Below are 15 crystals of three elements with their density and density of states near the Fermi level, each calculated with PBE using GPAW 26.7.0.

| crystal | structure | density (g/cm³) | DOS within 0.2 eV of the Fermi level (states/eV per atom) |
|---|---|---|---|
| GeSnTe4 | Cmmm | 5.7 | 0.9 |
| MnFeNi2 | Pmmm | 8.0 | 0.9 |
| Fe3PdN | Pm-3m | 8.3 | 0.8 |
| ZnCuO2 | P3m1 | 5.5 | 0.7 |
| Y2InPb5 | I4/mmm | 9.7 | 0.6 |
| Zr3WSi4 | Pm | 7.1 | 0.5 |
| OsBC | P6_3mc | 13.4 | 0.5 |
| Al3Ru2W3 | Pmm2 | 11.6 | 0.5 |
| LiGa2Ir | Heusler | 9.9 | 0.4 |
| Au4PbBi | F-43m | 14.9 | 0.4 |
| ZrGa6W | C2/m | 8.8 | 0.4 |
| BSbP2 | P-4m2 | 4.4 | 0.3 |
| Al2CuPt | Cm | 9.0 | 0.3 |
| Ge2SnPb3 | P3m1 | 7.0 | 0.2 |
| NaZnSb | P4/nmm | 4.7 | 0.1 |

The density of states near the Fermi level and the density show no clear relation in this table.